Calculated electron affinity, ionisation energy and band gap for films with (10-10) faces

Here I have collected electron affinity, ionisation energy and band gap for 12 films with (10-10) faces. All values were calculated with SCAN, using VASP. The structures used here come from earlier relaxations with PBEsol.

```
crystal             crystal structure                     film  electron affinity (eV)  ionisation energy (eV)  band gap (eV)
LiIO3(10-10)                     P6_3                    9.4 Å                   2.573                    6.80           4.23
AlN(10-10)                   wurtzite                   10.8 Å                   2.804                    5.88           3.08
SiC(10-10)                   wurtzite         16.0 Å, H-capped                   2.229                    5.13           2.91
AlSb(10-10)                  wurtzite                    3.8 Å                   3.351                    5.41           2.06
AlAs(10-10)                  wurtzite                   10.4 Å                   3.772                    5.60           1.83
ScAl5SeC3S2(10-10)                  –  10 Å, Sc at the surface                   1.651                    3.46           1.81
HgS(10-10)                     P3_221                   11.9 Å                   4.370                    6.17           1.80
Al5GaSeC3S2(10-10)                  –  10 Å, Ga at the surface                   3.440                    5.16           1.71
CdPbS2(10-10)                    R-3m                    5.8 Å                   3.847                    5.24           1.39
SiGe(10-10)                  wurtzite          6.8 Å, H-capped                   3.466                    4.75           1.29
Al6SbAs5(10-10)                  P31m                    6.1 Å                   4.516                    5.47           0.95
Mg2ZnO3(10-10)                  P-3m1                   10.4 Å                   3.718                    4.04           0.32
```

The band gap is largest for LiIO3(10-10), with 4.23 eV, and smallest for Mg2ZnO3(10-10), with 0.32 eV. Broadly, a larger band gap comes with a smaller electron affinity in this table, although the pattern is not strict. Compare AlN(10-10) and ScAl5SeC3S2(10-10): band gap 3.08 eV and 1.81 eV, electron affinity 2.804 eV and 1.651 eV. Here the crystal with the larger band gap has the larger electron affinity, against the trend. AlAs(10-10) likewise does not follow the pattern when set beside Al5GaSeC3S2(10-10). With 1.83 eV against 1.71 eV, its band gap is larger, while its electron affinity is larger: 3.772 eV for AlAs(10-10) and 3.440 eV for Al5GaSeC3S2(10-10). Although AlAs(10-10) and ScAl5SeC3S2(10-10) share nearly the same band gap (1.83 eV, 1.81 eV), they differ clearly in electron affinity (3.772 eV, 1.651 eV).